## Point defects in crystals that contain bismuth: maximum gap near the Fermi level and defect formation energy

This table covers 13 point defects in crystals that contain bismuth. For each, it gives the maximum gap near the Fermi level and defect formation energy. We calculated them with PBEsol in VASP.

| crystal | crystal structure | defect | max. gap near the Fermi level (eV) | defect formation energy (eV) |
|---|---|---|---|---|
| SrBi2O6 | P-31m | Bi vacancy, cell of 26 atoms | 0.407 | 8.5 |
| Li2BiSbO6 | R3 | Li-on-Bi antisite, cell of 40 atoms | 1.038 | 5.3 |
| BiSeCl | Pnma | Cl vacancy, cell of 23 atoms | 1.021 | 2.5 |
| ScBiTe2Se | – | Te vacancy (next to 1 Bi and 2 Sc), sheet, cell of 19 atoms | 0.242 | 2.0 |
| ScBiTeO2 | Fmm2 | Bi-on-Te antisite, −2% biaxial strain in the (110) plane, cell of 25 atoms | 0.435 | 1.6 |
| GeBiSbTe4 | – | Ge vacancy, sheet, cell of 27 atoms | 0.371 | 1.5 |
| BiSb3Te3S3 | – | S vacancy (next to 2 Bi and 1 Sb), sheet, cell of 19 atoms | 0.533 | 1.5 |
| BiSbTe2Se | – | Te vacancy (next to 1 Bi and 2 Sb), sheet, cell of 19 atoms | 0.403 | 1.4 |
| BiSbTe3 | – | Te vacancy (next to 2 Bi and 1 Sb), sheet, cell of 19 atoms | 0.369 | 1.3 |
| Bi3SbTe4Se2 | – | Te vacancy (next to 1 Bi and 2 Sb), sheet, cell of 19 atoms | 0.378 | 1.3 |
| Li6BiSb | R-3m | Li vacancy (next to 1 Bi, 10 Li and 3 Sb), −0.5% biaxial strain in the (0001) plane, cell of 31 atoms | 0.532 | 1.0 |
| InBiO3 | R32 | Bi-on-In antisite, cell of 30 atoms | 1.900 | 0.9 |
| KLiBi2O6 | R3 | Bi interstitial, cell of 31 atoms | 0.443 | -2.5 |

The maximum gap near the Fermi level and the defect formation energy show no clear relation in this table. Compare the Bi vacancy in SrBi2O6 and the Te vacancy in BiSbTe2Se. Their maximum gap near the Fermi level is almost equal, at 0.407 eV and 0.403 eV. Their defect formation energy differs, at 8.5 eV and 1.4 eV.

All defects are neutral, and their energies refer to exchange of atoms with the pure elements.